The table below lists the bulk modulus, volume per atom and Young's modulus of 8 crystals that contain selenium, all calculated with LDA in VASP 6.6.1.

```
crystal           bulk modulus (GPa)  volume per atom (Å³)  Young's modulus (GPa)
HfSeS (P3m1)                      39                22.042                     69
Si4Se7S (P3m1)                    42                20.279                     70
Ba4Se3S5 (P1)                     43                28.700                     35
Zn3Te2Se (P3m1)                   59                25.278                     70
MgZn2Se3 (P3m1)                   63                22.894                     63
Mg5SeS4 (I4/mmm)                  80                17.462                    136
Bi2SeO2 (I4/mmm)                  94                17.824                    102
ScSe (rock salt)                  99                19.142                    126
```

The largest volume per atom in the table belongs to Ba4Se3S5, at 28.700 Å³, and the smallest to Mg5SeS4, at 17.462 Å³. As a general trend, a crystal with a higher Young's modulus tends to have a smaller volume per atom. Compare Zn3Te2Se with HfSeS. The Young's modulus is 70 GPa for Zn3Te2Se and 69 GPa for HfSeS, so Zn3Te2Se has the higher Young's modulus, but its volume per atom is larger: 25.278 Å³ against 22.042 Å³.